## Calculated shear modulus and Debye temperature for crystals that contain cadmium

Here are shear modulus and Debye temperature for 11 crystals that contain cadmium. Every value was calculated with PBEsol, using the unnamed code.

```
crystal            shear modulus (GPa)  elastic Debye temperature (K)
Cd8Cu3Pt (Pm-3m)                     9                            127
Zn2CdHgSe4 (R3m)                    19                            201
CdHgS2 (Cm)                         17                            188
ZnCd2HgSe4 (Cm)                     17                            183
ZnCd3As8 (C222)                     22                            226
CdCu2SiTe3Se (Cm)                   24                            226
Zn2CdHgS4 (P3m1)                    23                            246
ZnCdO2 (R3m)                        24                            273
CdPbSe2 (P4/mmm)                    27                            211
CdAu5 (F-43m)                       24                            155
Cd8CuPt3 (Pm-3m)                    12                            134
```

For Cd8Cu3Pt the shear modulus is 9 GPa, the lowest in the set, whereas CdPbSe2 reaches 27 GPa, the highest. There is a tendency for Debye temperature and shear modulus to rise together: where the Debye temperature is higher, the shear modulus is usually higher too. Compare Zn2CdHgSe4 with CdAu5: Zn2CdHgSe4 has the higher Debye temperature, 201 K against 155 K, while its shear modulus of 19 GPa is lower than the 24 GPa of CdAu5. One more exception concerns Zn2CdHgS4 and CdPbSe2. The Debye temperature is 246 K for Zn2CdHgS4 and 211 K for CdPbSe2, so the Debye temperature of Zn2CdHgS4 is higher. Even so, Zn2CdHgS4 ends up with a shear modulus of 23 GPa, which is lower than the 27 GPa of CdPbSe2. Splitting the table, the 3 crystals that contain copper average 15 GPa in shear modulus, and the others 22 GPa.